**Computed mean nearest-neighbour distance and maximum zone-centre phonon frequency without LO shift across crystals of space group I4mm**

Below are 8 crystals of space group I4mm with their mean nearest-neighbour distance and maximum zone-centre phonon frequency without LO shift, as calculated in UPET 0.3.1 with PET-OMat-S+D3(BJ).

```
crystal	mean nearest-neighbour distance (Å)	max. phonon at Γ, no LO shift (cm⁻¹)
KNaNiF4	2.116	488.5
YSc3InN5	2.239	631.8
Sc3Al3InN7	2.039	823.3
TiWO5	1.872	991.4
WSnO5	1.882	997.1
TaSbO5	1.909	1002.3
HfWO5	1.890	1003.0
WGeO5	1.821	1028.9
```

- Of all crystals in the table, YSc3InN5 has the largest mean nearest-neighbour distance (2.239 Å) and WGeO5 the smallest mean nearest-neighbour distance (1.821 Å).
- There is a rough trend that the mean nearest-neighbour distance is smaller where the maximum zone-centre phonon frequency without LO shift is higher.
- The trend breaks for TaSbO5 and TiWO5. TaSbO5 has a maximum zone-centre phonon frequency without LO shift of 1002.3 cm⁻¹ and TiWO5 one of 991.4 cm⁻¹, yet the mean nearest-neighbour distance is 1.909 Å for TaSbO5 and 1.872 Å for TiWO5, so larger for TaSbO5.

These results don't settle whether each crystal can be made. Some of them have only ever existed on paper.